For 11 point defects in crystals that contain bismuth, the table gives the distance to the site's neighbours and substitution energy, as calculated with PBE in the unnamed code.

| crystal | crystal structure | defect | mean distance to neighbours (Å) | substitution energy (eV) |
|---|---|---|---|---|
| YbBiSb | Amm2 | Ge-doped, cell of 36 atoms | 3.444 | 0.37 |
| NaBi | P4/mmm | Ti-doped, cell of 32 atoms | 3.320 | 0.78 |
| Bi3SbTe3Se3 | – | I-doped, sheet, cell of 20 atoms | 3.270 | 0.32 |
| Bi3SbTe6 | – | Pb-doped, sheet, cell of 20 atoms | 3.224 | 0.36 |
| AlAg6Bi | Pmm2 | Mg-doped, cell of 32 atoms | 2.994 | -0.45 |
| Bi2Sb2As2Te7Se2 | – | P-doped, sheet, cell of 30 atoms | 2.960 | 1.34 |
| Ga4Bi3Sb | I4mm | Ge-doped, cell of 32 atoms | 2.715 | 0.42 |
| Tl6BiSb5 | P-4m2 | Ti-doped, cell of 24 atoms | 2.706 | 0.11 |
| AlGaBi2 | Cm | As-doped, cell of 24 atoms | 2.565 | -0.68 |
| LaBiI2O2 | – | Sn-doped, sheet, cell of 24 atoms | 2.290 | 0.75 |
| NaTi2BiO6 | C2/m | F-doped, cell of 30 atoms | 2.096 | 0.37 |

There is no clear relation between the substitution energy and the distance to the site's neighbours of these crystals. Average distance to the site's neighbours of the 6 crystals that contain antimony: 3.053 Å. Of the others: 2.653 Å. Defects: neutral. Reference for exchanged atoms: the pure elements.